### Point defects in crystals that contain oxygen and their change in volume per atom, maximum atomic spin moment and distance to the site's neighbours

Below are 13 point defects in crystals that contain oxygen. The columns give their change in volume per atom, maximum atomic spin moment and distance to the site's neighbours. These values come from r2SCAN+D3(BJ)-ATM calculations in the unnamed plane-wave code.

```
crystal,crystal structure,defect,change in volume (%),max. spin moment of an atom (μB),mean distance to neighbours (Å)
Ba3MoO6,C2/m,"P-doped, cell of 30 atoms",4.34,0.5,2.598
Ba2LaRuO6,P-1,"Se-doped, cell of 40 atoms",3.60,1.8,2.394
SnO2,rutile,3.12% P,2.98,0.5,2.358
Y2O3,Ia-3,"H-doped, cell of 40 atoms",0.23,0.1,2.354
ZrO2,P2_1/c,"Bi-doped, cell of 48 atoms",1.24,0.2,2.263
MgZn2O3,Pmm2,6.25% Ag,1.22,0.3,2.204
MgO,rock salt,"Re-doped, cell of 54 atoms",0.69,0.6,2.179
LaGaO3,R-3c,"Cd-doped, cell of 30 atoms",3.72,0.1,2.149
LaAlO3,R-3c,"Ag-doped, cell of 40 atoms",3.59,0.8,2.085
ScVO4,I4_1/a,"In-doped, cell of 24 atoms",5.53,0.6,2.072
MgSb2O6,P4_2/mnm,"N-doped, cell of 36 atoms",0.77,0.7,2.056
Ba2SnO4,I4/mmm,"V-doped, cell of 35 atoms",-1.62,0.9,1.970
Na3InP2O8,C2/m,"Sn-doped, cell of 56 atoms",3.20,0.7,1.929
```

The largest change in volume per atom belongs to In-doped ScVO4, with 5.53 %. The smallest belongs to V-doped Ba2SnO4, with -1.62 %. The distance to the site's neighbours does not follow the change in volume per atom in any clear way here. Split the table by whether the crystals contain magnesium. The 3 that do have a mean change in volume per atom of 0.89 %. The rest have 2.68 %.